# Transverse speed of sound and volume per atom for a set of crystals that contain arsenic

For 13 crystals that contain arsenic I computed transverse speed of sound and volume per atom at the MACE-MPA-0 level in MACE 0.3.16. The table gives the values. Calculations of this kind say nothing about whether each of these crystals can be made, and some exist only on paper.

| crystal | structure | transverse speed of sound (km/s) | volume per atom (Å³) |
|---|---|---|---|
| Ga5SbAs4 | R3m | 2.35 | 24.8 |
| Al3SbAs2 | Cmcm | 2.44 | 20.0 |
| Ti2AlAs | Imm2 | 3.13 | 16.5 |
| Y3As2P | Immm | 3.22 | 24.2 |
| CsRbAgAsCl6 | F-43m | 1.50 | 29.4 |
| Ta5NbAs2P4 | Cm | 3.38 | 16.1 |
| BaMg2As2 | P-3m1 | 2.79 | 27.4 |
| Mg3AsP | Cmme | 3.24 | 22.9 |
| NbMoAs4 | P2/c | 3.18 | 17.5 |
| Ca4AsPO | P4/mmm | 3.60 | 22.8 |
| B4AsP3 | P-43m | 5.28 | 12.2 |
| NbAsO4 | Cmmm | 3.54 | 12.5 |
| AlGaInAs3 | P3m1 | 2.36 | 25.6 |

On the whole, a larger volume per atom goes with a lower transverse speed of sound in this table. This does not hold for Y3As2P and Al3SbAs2. Although Y3As2P has the larger volume per atom (24.2 Å³ against 20.0 Å³), its transverse speed of sound of 3.22 km/s is higher than that of Al3SbAs2, 2.44 km/s. Comparing Mg3AsP with Ti2AlAs gives another exception. Mg3AsP has the larger volume per atom, 22.9 Å³ compared with 16.5 Å³. Its transverse speed of sound, however, is higher, with 3.24 km/s for Mg3AsP and 3.13 km/s for Ti2AlAs. I find the highest transverse speed of sound for B4AsP3 (5.28 km/s) and the lowest for CsRbAgAsCl6 (1.50 km/s).